We computed the minimum optical phonon frequency, bulk modulus and shear modulus of 18 crystals that contain bismuth with SevenNet-0 in SevenNet. The values are listed below.

| crystal | structure | min. optical phonon at Γ (cm⁻¹) | bulk modulus (GPa) | shear modulus (GPa) |
|---|---|---|---|---|
| KHf2BiO6 | Amm2 | 40 | 133 | 61.91 |
| Mg3Bi2 | Pn-3m | -50 | 24 | 5.51 |
| GaIn4Bi3As2 | I-4m2 | 27 | 37 | 11.20 |
| Ni3Sn3Bi | Cm | 61 | 92 | 19.15 |
| Ca2NbBiO6 | Amm2 | 50 | 43 | 9.31 |
| HfPtBi | I4mm | 56 | 93 | 22.22 |
| GaBiO3 | P6_3/mmc | 52 | 143 | 42.21 |
| Ba2ScBiO6 | P4/mmm | 70 | 109 | 67.77 |
| In2Ni3Bi2 | C2/m | 46 | 84 | 19.68 |
| La4BiSb | I4mm | 42 | 52 | 14.71 |
| Ba2SrCaAg4Bi4 | C2/m | 29 | 33 | 13.21 |
| NaBiO3 | C2/m | 88 | 52 | 24.17 |
| GaIn2BiSe6 | R3 | 26 | 48 | 7.29 |
| Bi2SeO2 | I4/mmm | 22 | 76 | 24.37 |
| Nb4AgBiO12 | P-1 | 50 | 44 | 17.11 |
| TaSn2BiO6 | R-3 | -73 | 74 | 24.88 |
| AlRuBi2O6 | P4/mmm | -249 | 193 | 41.51 |
| LiBiO3 | R-3c | -166 | 98 | 51.38 |

The bulk modulus does not follow the minimum optical phonon frequency in any obvious way here. The highest minimum optical phonon frequency in the table belongs to NaBiO3, with 88 cm⁻¹, and the lowest minimum optical phonon frequency to AlRuBi2O6, with -249 cm⁻¹.

Readers new to phonon tables should keep in mind that a negative entry does not describe a real vibration. It stands for an imaginary frequency, and its presence shows that the structure is not stable in the form given.